Using OFR2 in VASP, we calculated the formation energy, volume per atom and band gap of 11 crystals that contain sulfur, and the results are listed below. The column for mean atomic mass is taken from the formula of each crystal, not from the calculations.

| crystal | structure | formation energy (eV/atom) | volume per atom (Å³) | mean atomic mass (u) | band gap (eV) |
|---|---|---|---|---|---|
| AlGaAg2S4 | I-4 | -0.713 | 20.965 | 55.09 | 1.6 |
| Zn6SeS5 | P3m1 | -0.873 | 19.784 | 52.63 | 1.8 |
| Na2AlGaS4 | I-4 | -1.179 | 22.113 | 33.87 | 3.3 |
| Sr2CaS3 | P-3m1 | -2.308 | 25.289 | 51.92 | 2.5 |
| Cd6SeS5 | P3m1 | -0.719 | 25.469 | 76.14 | 0.9 |
| Ba5Se4S | Immm | -2.234 | 34.459 | 103.46 | 2.1 |
| Bi4TeSO4 | Cmmm | -0.983 | 18.777 | 105.96 | 0.4 |
| Mg5Se4S | Immm | -1.371 | 19.360 | 46.95 | 2.1 |
| Ba3CaRu2S9 | P-3m1 | -1.193 | 22.785 | 62.85 | 0.0 |
| HgS | rock salt | -0.095 | 20.682 | 116.33 | 0.0 |
| AlGaAu2S4 | I-4 | -0.534 | 20.718 | 77.36 | 0.5 |

A higher mean atomic mass mostly comes with a smaller band gap in this table, though not in every case. Exceptions exist. For Ba5Se4S, the mean atomic mass is 103.46 u and the band gap 2.1 eV, for Ba3CaRu2S9 they are 62.85 u and 0.0 eV, so the mean atomic mass of Ba5Se4S is higher while its band gap is larger.